Each row is one of 13 crystals of four elements. The columns hold bulk modulus, minimum optical phonon frequency and formation energy. The values come from PBE calculations run in SIESTA.

```
crystal             bulk modulus (GPa)  min. optical phonon at Γ (cm⁻¹)  formation energy (eV/atom)
SrTi2SnO6 (Fm-3m)               176.58                          -157.90                     -2.7976
Na2TaNbO6 (P4/mmm)              189.82                          -117.03                     -2.6338
Sc2SnPbO6 (R-3)                 117.97                            54.47                     -2.3863
CaSc2CO2 (I4/mmm)               116.00                           120.84                     -2.0862
MgZnNF (P3m1)                    81.45                           112.38                     -1.1323
MgCdNF (P3m1)                    68.20                            73.13                     -1.0517
MgHgNF (P3m1)                    66.90                            33.82                     -0.8982
AlGa2AsP2 (P3m1)                 70.86                            65.03                     -0.4625
AlGaPN (P3m1)                    97.38                           112.14                     -0.4441
Hg4TeSeS2 (P3m1)                 56.03                            19.36                     -0.3445
PdPtBiSb (P3m1)                 103.96                            75.47                     -0.2851
Ga3In3SbAs5 (Pm)                 49.94                            40.18                     -0.2560
Ca4Li2CdAg (R-3m)                26.80                            55.72                     -0.1880
```

A higher bulk modulus tends to go with a lower formation energy. PdPtBiSb and MgCdNF run against this tendency. The bulk modulus of PdPtBiSb is higher, at 103.96 GPa against 68.20 GPa. Yet its formation energy is higher, at -0.2851 eV/atom against -1.0517 eV/atom. The 4 crystals that contain oxygen have a mean bulk modulus of 150.09 GPa. The others have a mean of 69.06 GPa. The bulk modulus ranges from 26.80 GPa for Ca4Li2CdAg to 189.82 GPa for Na2TaNbO6. The series MgZnNF 81.45 GPa, MgCdNF 68.20 GPa, MgHgNF 66.90 GPa replaces one element by the next one down its group. Each step lowers the bulk modulus. The table lists imaginary phonon frequencies as negative values. A structure with at least one such value is not stable in this form.